Calculated maximum zone-centre phonon frequency without LO shift, volume per atom and density for crystals of three elements

We calculated maximum zone-centre phonon frequency without LO shift, volume per atom and density for 8 crystals of three elements with r2SCAN, running VASP. The values follow. The mean atomic masses are fixed by the formulas and were not calculated.

```
crystal  structure  mean atomic mass (u)  max. phonon at Γ, no LO shift (cm⁻¹)  volume per atom (Å³)  density (g/cm³)
SiSnSe      P4/nmm                 75.26                                 218.6                 22.65             5.52
Hg4TeS3      P-4m2                128.27                                 251.2                 28.36             7.51
AlGaBi2      P-4m2                128.67                                 291.8                 32.16             6.64
Mo6As5P      P-62m                 81.77                                 360.6                 15.88             8.55
InBP2        P-4m2                 46.89                                 645.4                 17.83             4.37
TaV3C4       Pm-3m                 47.73                                 745.8                  9.62             8.24
ScAl5N6      P-4m2                 21.99                                 855.9                 11.04             3.31
InBN2         P3m1                 38.41                                1147.9                 10.56             6.04
```

The maximum zone-centre phonon frequency without LO shift is highest for InBN2 and lowest for SiSnSe. Broadly, maximum zone-centre phonon frequency without LO shift falls as volume per atom rises. The tendency fails for AlGaBi2 and SiSnSe: volume per atom 32.16 Å³ against 22.65 Å³, maximum zone-centre phonon frequency without LO shift 291.8 cm⁻¹ against 218.6 cm⁻¹. The crystal with the larger volume per atom, AlGaBi2, has the higher maximum zone-centre phonon frequency without LO shift.